Magnetocrystalline anisotropy per volume and lattice parameter c of crystals of space group P6/mmm

So we have 8 crystals of space group P6/mmm. For each, the table shows the magnetocrystalline anisotropy per volume and lattice parameter c, calculated with PBEsol. The code was VASP 6.6.1.

```
crystal   magnetic anisotropy per volume, positive for an easy axis (MJ/m³)  c (Å)
FeGe                                                                  0.481  3.977
Mn3ZnGe2                                                             -1.817  3.946
Mn3Ge2Sn                                                              0.734  3.913
Mn3Ge2Pb                                                             -0.907  3.884
FeSi                                                                  0.780  3.814
Mn3CdGe2                                                             -0.215  3.796
CrB2                                                                  0.462  2.898
MnB2                                                                 -0.500  2.878
```

Which crystal has the highest magnetocrystalline anisotropy per volume? That's FeSi, at 0.780 MJ/m³. The lowest belongs to Mn3ZnGe2, at -1.817 MJ/m³. Compare the magnetocrystalline anisotropy per volume with the lattice parameter c. There's no clear pattern in this table. Now group them. Crystals that contain manganese: 5 of them, mean magnetocrystalline anisotropy per volume -0.541 MJ/m³. All the others: mean magnetocrystalline anisotropy per volume 0.574 MJ/m³.